# Effective electron mass and band gap of crystals that contain titanium

The values in this table were calculated, not taken from elsewhere: effective electron mass and band gap for 18 crystals that contain titanium, from PBE+U runs in SIESTA. I used structures that had been relaxed beforehand with PBEsol. The mean atomic mass was not a result of the calculations but followed from the formula.

```
crystal,structure,electron mass (mₑ),band gap (eV),mean atomic mass (u)
TiMn2MoO7,Cm,2.4,0.939,33
ZrTiO4,Pc,1.8,3.159,34
TiO2,Pbca,1.5,2.780,27
TiGeO4,P-42_1m,1.5,1.914,31
Ti2GeO6,C222,1.4,4.011,29
K2TiO3,Immm,1.0,1.168,29
Ti2N2O,Cmc2_1,0.9,2.259,28
BaTi2PbO6,Amm2,0.9,2.699,54
SrMgHfTiO6,Pmm2,0.8,2.963,43
BaCaTi2O6,Amm2,0.8,2.549,37
Sr2ZrTiO6,P4/mcc,0.8,2.911,41
Sr2ZrTiO6,P4/mbm,0.7,2.413,41
SrHfTiPbO6,Pmmm,0.7,2.552,62
TiSiSn2O8,P3m1,0.7,2.896,37
Sr2HfTiO6,P4/m,0.6,2.768,50
SrCaTi2O6,P4/mmm,0.6,2.355,32
Sr2TiGeO6,Fm-3m,0.5,2.925,39
Mg4TiSnO8,F-43m,0.3,3.054,28
```

The smallest band gap belonged to TiMn2MoO7 (0.939 eV) and the largest band gap to Ti2GeO6 (4.011 eV). Across these crystals, knowing the effective electron mass told little about the band gap.

Calculations of this kind did not show whether all of these crystals can be made, and some of them exist only on paper.